### Calculated formation energy, minimum optical phonon frequency and mean nearest-neighbour distance for crystals of space group Pmm2

The following formation energy, minimum optical phonon frequency and mean nearest-neighbour distance values were obtained from MACE 0.3.16 calculations with MACE-MPA-0. The set comprised 14 crystals of space group Pmm2.

```
crystal,formation energy (eV/atom),min. optical phonon at Γ (cm⁻¹),mean nearest-neighbour distance (Å)
LiHf2AlO6,-3.060,-261,1.9772
In2NiCuAg4,0.025,49,2.8173
Ta2WMoP4,-0.676,75,2.4574
Fe2CoNi2Pt3,-0.175,89,2.6173
TiVSi2,-0.415,82,2.5468
Ca2TiSnO6,-2.752,55,2.0269
CoNi6Pd,0.036,122,2.4810
Nb3Co2Ni2Si5,-0.314,63,2.3923
Mg6Te2SeS3,-1.191,40,2.5715
SrZr2PbO6,-2.977,50,2.1707
ZrTiSi2,-0.546,139,2.6508
MnFe2CoPd8,-0.111,76,2.7001
FeCo2Ni,0.016,102,2.4900
ScTaSn2O6,-2.461,-120,2.0165
```

The upper end of the formation energy range was 0.036 eV/atom, for CoNi6Pd. The lower end was -3.060 eV/atom, for LiHf2AlO6. In most cases, the crystals with the higher formation energy also showed the larger mean nearest-neighbour distance. Against the tendency, CoNi6Pd shows a higher formation energy than ZrTiSi2 (0.036 eV/atom vs. -0.546 eV/atom), while its mean nearest-neighbour distance is smaller (2.4810 Å vs. 2.6508 Å). The mean formation energy was -2.812 eV/atom among the 4 crystals that contain oxygen and -0.335 eV/atom among the rest.

Where the table listed a negative phonon frequency, this stood for an imaginary frequency. The structure in question was therefore not stable as given.